For 13 crystals that contain chlorine, the table gives the band gap and mean nearest-neighbour distance as calculated with PBE+D3(BJ) in VASP 6.6.1.

<table>
<tr><th>crystal</th><th>structure</th><th>band gap (eV)</th><th>mean nearest-neighbour distance (Å)</th></tr>
<tr><td>KNbCl6</td><td>I-4m2</td><td>2.1</td><td>2.504</td></tr>
<tr><td>Cd3Br2Cl4</td><td>P-1</td><td>3.0</td><td>2.680</td></tr>
<tr><td>In4I3Cl</td><td>P3m1</td><td>0.2</td><td>3.063</td></tr>
<tr><td>BiCl3</td><td>C2/m</td><td>3.1</td><td>2.738</td></tr>
<tr><td>NbBi2SbCl2</td><td>P3m1</td><td>0.0</td><td>2.869</td></tr>
<tr><td>CuHgCl4</td><td>P-4m2</td><td>0.0</td><td>2.391</td></tr>
<tr><td>Ag3BrCl2</td><td>P-6m2</td><td>0.7</td><td>2.780</td></tr>
<tr><td>TiCl3</td><td>R-3</td><td>0.0</td><td>2.410</td></tr>
<tr><td>NbSbP2Cl2</td><td>P-6m2</td><td>0.0</td><td>2.652</td></tr>
<tr><td>Rb2SeBr3Cl3</td><td>R-3m</td><td>2.0</td><td>2.725</td></tr>
<tr><td>CuCl</td><td>I4_1/amd</td><td>1.4</td><td>2.134</td></tr>
<tr><td>PrBiS2Cl2</td><td>P4mm</td><td>0.0</td><td>2.749</td></tr>
<tr><td>AlAgBr2Cl2</td><td>Cm</td><td>2.5</td><td>2.456</td></tr>
</table>

In4I3Cl has the largest mean nearest-neighbour distance in the table, 3.063 Å, and CuCl the smallest mean nearest-neighbour distance, 2.134 Å. No clear trend connects band gap with mean nearest-neighbour distance in this table.